For 14 crystals that contain magnesium we have calculated the density, mean nearest-neighbour distance, formation energy and band gap with r2SCAN, using VASP 6.6.1, and the results are collected in the following table.

| crystal | density (g/cm³) | mean nearest-neighbour distance (Å) | formation energy (eV/atom) | band gap (eV) |
|---|---|---|---|---|
| CsMgCl3 (R-3m) | 3.2 | 2.72 | -2.26 | 5.85 |
| Mg2SiO4 (I-42d) | 3.0 | 1.73 | -3.07 | 5.30 |
| CaMg3O4 (Pm-3m) | 3.5 | 2.20 | -2.93 | 4.39 |
| Mg3CdSe2S2 (Pm) | 3.4 | 2.50 | -1.36 | 2.60 |
| MgZn3SeS3 (Pm) | 3.9 | 2.37 | -1.10 | 2.59 |
| CaMg2AsP (P3m1) | 2.9 | 2.69 | -1.14 | 1.73 |
| MgV2ZnF10 (C2) | 3.7 | 1.92 | -3.23 | 0.99 |
| MgHg7O8 (Cm) | 9.9 | 2.06 | -0.58 | 0.38 |
| Mg2Cd4Se3S3 (P-3m1) | 5.5 | 2.74 | -0.97 | 0.34 |
| MgAs4 (P2_1/c) | 4.6 | 2.48 | -0.31 | 0.34 |
| Sr2MgTeO6 (P4/mmm) | 5.4 | 2.06 | -2.35 | 0.00 |
| MgAl2 (Cmcm) | 2.4 | 2.89 | 0.02 | 0.00 |
| La2MgInAg4 (P4/mmm) | 7.5 | 3.12 | -0.33 | 0.00 |
| MgSc2Ga2 (P4/mbm) | 4.2 | 2.70 | -0.58 | 0.00 |

- Of the crystals in the table, MgAl2 has the highest formation energy, 0.02 eV/atom, and MgV2ZnF10 the lowest, -3.23 eV/atom.
- We can see a general tendency here: where the formation energy is higher, the mean nearest-neighbour distance is mostly larger as well.
- Looking closely, MgHg7O8 and CsMgCl3 do not fit the pattern. The formation energy is -0.58 eV/atom for MgHg7O8 and -2.26 eV/atom for CsMgCl3, while the mean nearest-neighbour distance is 2.06 Å for MgHg7O8 and 2.72 Å for CsMgCl3, so the mean nearest-neighbour distance of MgHg7O8 is smaller.
- The crystals MgAs4 and Mg2Cd4Se3S3 also go against the tendency. With -0.31 eV/atom against -0.97 eV/atom, MgAs4 has the higher formation energy of the two, but its mean nearest-neighbour distance (2.48 Å) is smaller than the 2.74 Å of Mg2Cd4Se3S3.
- Among the crystals, 4 contain oxygen. Their formation energy averages -2.23 eV/atom, and that of the others averages -1.13 eV/atom.